**Crystals of space group R3m that contain selenium, calculated band gaps**

For 12 crystals of space group R3m that contain selenium, the band gaps were calculated at the SCAN level in VASP 6.6.1. The results are tabulated below. Before these calculations, all structures were relaxed with PBEsol. The mean atomic mass column was taken from the formula, not from the calculations.

| crystal | mean atomic mass (u) | band gap (eV) |
|---|---|---|
| Mg2SeS | 39.9 | 3.38 |
| Zn3Cd2SeS4 | 62.8 | 1.26 |
| MgZn3Cd3Se7 | 79.3 | 1.31 |
| MgCd4Te2Se3 | 96.6 | 0.70 |
| MgHgTeSe | 107.9 | 0.00 |
| Cd5Te3Se2 | 110.3 | 0.56 |
| Cd4Te3Se | 113.9 | 0.67 |
| ZnHgTeSe | 118.1 | 0.00 |
| CdHgTeSe | 129.9 | 0.00 |
| HgSnTeSe | 131.5 | 0.00 |
| SnPbTeSe | 133.1 | 0.19 |
| AuBiTeSe | 153.1 | 0.00 |

Crystals with a larger band gap generally had a lower mean atomic mass. The trend did not hold for SnPbTeSe compared with MgHgTeSe. Although SnPbTeSe had the larger band gap (0.19 eV versus 0.00 eV), its mean atomic mass (133.1 u) was higher than that of MgHgTeSe (107.9 u). The 9 crystals that contain tellurium had a mean band gap of 0.24 eV, the others one of 1.98 eV.